# Formation energy and lattice parameter a for a set of crystals of space group P-43m

The following table contains the formation energy and lattice parameter a of 7 crystals of space group P-43m. All values are calculated, using PBE+D3(BJ) in CP2K.

| crystal | formation energy (eV/atom) | a (Å) |
|---|---|---|
| Sr4GeBr4 | -1.53 | 7.15 |
| Ca4GeBr4 | -1.44 | 6.80 |
| Mg4GeBr4 | -0.81 | 6.40 |
| Ga4AsP3 | -0.41 | 5.52 |
| Cd4Te3Se | -0.39 | 6.45 |
| Si4GeC3 | 0.18 | 4.65 |
| GeSn4C3 | 0.85 | 5.36 |

Of the crystals in the table, GeSn4C3 has the highest formation energy (0.85 eV/atom) and Sr4GeBr4 the lowest (-1.53 eV/atom). A larger lattice parameter a generally goes together with a lower formation energy in this table. The tendency does not hold for Cd4Te3Se and Mg4GeBr4. Although the lattice parameter a of Cd4Te3Se is larger (6.45 Å, compared with 6.40 Å), its formation energy of -0.39 eV/atom is higher than the -0.81 eV/atom of Mg4GeBr4. The formation energy decreases monotonically in the series Mg4GeBr4 -0.81 eV/atom, Ca4GeBr4 -1.44 eV/atom, Sr4GeBr4 -1.53 eV/atom, in which one element descends through its group.